Calculated maximum shift of a host atom, maximum gap near the Fermi level and defect formation energy for oxygen interstitials

This brief covers 9 oxygen interstitials. The maximum shift of a host atom, maximum gap near the Fermi level and defect formation energy in the table come from my r2SCAN calculations in the unnamed plane-wave code.

```
crystal,crystal structure,defect,max. shift of a host atom (Å),max. gap near the Fermi level (eV),defect formation energy (eV)
NaCoO2,R-3m,"O interstitial, cell of 29 atoms",0.531,1.755,2.21
SnO2,P4_2/mnm,"O interstitial, cell of 25 atoms",0.720,1.794,2.55
ZnHg2Te3,C2,"O interstitial, cell of 25 atoms",0.397,0.817,-0.99
LaCl3,P6_3/m,"O interstitial, cell of 25 atoms",0.814,3.754,0.84
LiNbO3,R3c,"O interstitial, cell of 41 atoms",0.720,3.308,1.78
CsFeS2,Immm,"O interstitial, cell of 33 atoms",0.284,1.111,-0.62
Ga6AsP5,P3m1,"O interstitial, cell of 37 atoms",0.556,1.142,-1.19
Si8Ge3Sn,Cm,"O interstitial, cell of 25 atoms",0.377,0.300,-2.65
Al2O3,C2/m,"O interstitial, cell of 61 atoms",0.336,4.884,2.51
```

The O interstitial in Al2O3 has the largest maximum gap near the Fermi level here (4.884 eV), while the O interstitial in Si8Ge3Sn has the smallest (0.300 eV). Where the maximum gap near the Fermi level is larger, the defect formation energy is usually higher too. I note an exception in the O interstitial in LaCl3 and the O interstitial in NaCoO2. The maximum gap near the Fermi level is 3.754 eV for the O interstitial in LaCl3 and 1.755 eV for the O interstitial in NaCoO2, and the defect formation energy is 0.84 eV and 2.21 eV, so the defect formation energy of the O interstitial in LaCl3 is lower. The 4 crystals that contain oxygen have a mean maximum gap near the Fermi level of 2.935 eV. The others average 1.425 eV. Defect energies are for neutral defects, with atoms exchanged with the pure elements.